**Calculated gap between filled and empty levels, maximum shift of a host atom and outward shift of the neighbours of point defects in crystals that contain nitrogen**

Using CP2K 2026.2 with PBE, I obtained the gap between filled and empty levels, maximum shift of a host atom and outward shift of the neighbours of 6 point defects in crystals that contain nitrogen, listed in the table below.

```
crystal    crystal structure                                             defect  gap between filled and empty levels (eV)  max. shift of a host atom (Å)  mean outward shift of neighbours (Å)
SiGe5N8                   Pm  Si-on-Ge antisite (site 4 of 5), cell of 28 atoms                                     2.190                          0.102                                  -0.1
Al3InN4                Pm-3m                Al-on-In antisite, cell of 32 atoms                                     1.952                          0.123                                  -0.1
ScInPN                   R3m                       In vacancy, cell of 27 atoms                                     0.000                          1.790                                  -0.4
Si2GeN4                 Imma         Si vacancy (4-fold site), cell of 27 atoms                                     0.000                          0.426                                   0.3
GaInN2                  P3m1                In-on-Ga antisite, cell of 36 atoms                                     0.155                          0.162                                   0.2
AlGaIn2N4                 Cm          N vacancy (site 6 of 8), cell of 31 atoms                                     0.000                          0.410                                   0.1
```

There is a general tendency for the gap between filled and empty levels to be smaller when the maximum shift of a host atom is larger.